Calculated maximum shift of a host atom and defect formation energy of point defects in crystals that contain tellurium

The table below lists the maximum shift of a host atom and defect formation energy of 11 point defects in crystals that contain tellurium, as calculated with PBE+D3(BJ) in GPAW.

```
crystal      crystal structure                                             defect  max. shift of a host atom (Å)  defect formation energy (eV)
VMoTe3S                   P3m1         Te vacancy (site 2 of 3), cell of 23 atoms                            1.8                           1.4
Ga2TeSe                     Cm         Te vacancy (site 1 of 3), cell of 35 atoms                            0.5                           2.1
HfTe2                CdI2 type                   F interstitial, cell of 28 atoms                            0.3                          -2.0
WMoTe2S2                  P3m1                        W vacancy, cell of 23 atoms                            0.3                           3.5
GaIn3TeSe3                P3m1         Se vacancy (site 1 of 3), cell of 31 atoms                            0.3                           2.4
Hf2TeSeS2                 P3m1          S vacancy (site 2 of 4), cell of 35 atoms                            0.3                           4.4
Ga4TeSeS2                 P3m1                       Se vacancy, cell of 31 atoms                            0.2                           2.9
Al2TeSe                    R3m                  Li interstitial, cell of 29 atoms                            0.1                          -0.3
HfTeSe                    P3m1                       Hf vacancy, cell of 26 atoms                            0.1                           4.7
Mo2TeSe3                  Pmm2         Se vacancy (site 3 of 3), cell of 23 atoms                            0.1                           3.4
Mo4Te2Se3S3                 Pm  Te-on-Se antisite (site 3 of 3), cell of 24 atoms                            0.1                           0.6
```

Within this set of crystals, the defect formation energy gives no reliable indication of the maximum shift of a host atom. The values of defect formation energy are bounded by those of the Hf vacancy in HfTeSe and the F interstitial in HfTe2, at 4.7 eV and -2.0 eV respectively. The defects treated here are neutral. The energies correspond to atoms exchanged with the pure elements.